**Density, volume per atom and maximum atomic spin moment of crystals of space group F-43m**

For 8 crystals of space group F-43m we computed the density, volume per atom and maximum atomic spin moment with PBEsol in Quantum ESPRESSO, and the results are collected in the table. A word of caution: whether each of these crystals can be made is not something these calculations show. Some exist only on paper.

```
crystal,density (g/cm³),volume per atom (Å³),max. spin moment of an atom (μB)
MnCr4FeS8,4.0,17.24,3.8
MgSc4MnSe8,4.4,23.93,4.1
Al4FeHgSe8,5.4,21.72,3.2
BaSrZrVO6,6.0,12.88,0.7
Mn2CoSi,7.7,10.67,2.4
MnFeCoSn,9.4,12.71,2.8
MnNiRhSn,9.8,14.22,3.6
CoNiCuRu,10.0,11.71,2.0
```

- In the density column the two ends are CoNiCuRu and MnCr4FeS8: CoNiCuRu has the highest density with 10.0 g/cm³, and MnCr4FeS8 the lowest density with 4.0 g/cm³.
- The volume per atom and the density broadly run against each other here. Where the volume per atom is larger, the density is mostly lower.
- Compare MnNiRhSn with Mn2CoSi. Although MnNiRhSn has a larger volume per atom (14.22 Å³ versus 10.67 Å³), its density is higher (9.8 g/cm³ versus 7.7 g/cm³).
- Although MnNiRhSn has the larger volume per atom, it is the denser of the two because its atoms are heavier on average: 83.8 u against 49.2 u for Mn2CoSi.
- For BaSrZrVO6 the volume per atom is 12.88 Å³, for MnFeCoSn it is 12.71 Å³, almost the same. Their density, on the other hand, is 6.0 g/cm³ and 9.4 g/cm³.
- The 3 crystals that contain cobalt have a mean density of 9.0 g/cm³, the others one of 5.9 g/cm³.